## Calculated substitution energy, distance to the site's neighbours and change in volume per atom for germanium-doped crystals

For 12 germanium-doped crystals, the substitution energy, distance to the site's neighbours and change in volume per atom were calculated with PET-OMat-S in UPET, and the results are collected below.

| crystal | crystal structure | defect | substitution energy (eV) | mean distance to neighbours (Å) | change in volume (%) |
|---|---|---|---|---|---|
| Li2SiO3 | Cmc2_1 | Ge-doped, cell of 36 atoms | 3.46 | 1.78 | 1.483 |
| Sr3AlO4F | I4/mcm | Ge-doped, cell of 36 atoms | 4.07 | 1.79 | 1.232 |
| AlN | rock salt | Ge-doped, cell of 54 atoms | 10.94 | 2.25 | 4.614 |
| Al2Ga3As2P3 | Cm | Ge-doped, cell of 30 atoms | 1.47 | 2.42 | 0.217 |
| GaAlP2 | Pmc2_1 | Ge-doped, cell of 32 atoms | 1.78 | 2.42 | 1.148 |
| GaIn3P4 | R3m | Ge-doped, cell of 32 atoms | 1.02 | 2.48 | 0.501 |
| Ga3Sb2As | P3m1 | Ge-doped, cell of 24 atoms | 0.61 | 2.50 | -0.287 |
| BeSnAs2 | I-42d | Ge-doped, cell of 32 atoms | 0.15 | 2.51 | -1.322 |
| In4PN3 | P-43m | Ge-doped, cell of 32 atoms | 2.01 | 2.51 | 1.082 |
| Mn3AlIr4 | Im-3m | Ge-doped, cell of 32 atoms | -0.22 | 2.61 | 0.435 |
| HfSi2 | Cmcm | Ge-doped, cell of 30 atoms | 0.14 | 2.73 | 0.414 |
| AlPtMo6 | Pm-3 | Ge-doped, cell of 32 atoms | 0.22 | 2.78 | -0.019 |

The substitution energy ranges from -0.22 eV for Ge-doped Mn3AlIr4 up to 10.94 eV for Ge-doped AlN. On the whole, the distance to the site's neighbours is smaller where the substitution energy is higher, although the rule is not strict. Ge-doped In4PN3 and Ge-doped GaIn3P4 provide a counterexample. The substitution energy of Ge-doped In4PN3 is higher (2.01 eV against 1.02 eV), but the distance to the site's neighbours of Ge-doped In4PN3 is larger (2.51 Å against 2.48 Å).